Listed below are 8 crystals of three elements together with their minimum direct gaps, as calculated with PBEsol using FLEUR. The mean atomic mass in the table is not a calculated result but follows directly from the chemical formula.

| crystal | mean atomic mass (u) | minimum direct gap (eV) |
|---|---|---|
| TaCu3Te4 (P-43m) | 110.2 | 1.55 |
| MgCd2Te3 (I-4m2) | 105.3 | 1.15 |
| BaAg2S2 (P-3m1) | 83.4 | 0.84 |
| Hf5GeN8 (R-3m) | 76.9 | 0.79 |
| ZrHfO4 (P4/mmm) | 55.6 | 3.30 |
| AlIn3N4 (P-43m) | 53.4 | 0.53 |
| Zn3CdO4 (P-43m) | 46.6 | 0.25 |
| AlB3P4 (P-4m2) | 22.9 | 0.44 |

Of all entries, ZrHfO4 shows the largest minimum direct gap and Zn3CdO4 the smallest, with values of 3.30 eV and 0.25 eV. The table shows a tendency for the mean atomic mass to be higher in crystals whose minimum direct gap is larger. The comparison of ZrHfO4 with MgCd2Te3 departs from the trend: the minimum direct gap is 3.30 eV for ZrHfO4 and 1.15 eV for MgCd2Te3, but the mean atomic mass is 55.6 u and 105.3 u, so ZrHfO4 has the lower value.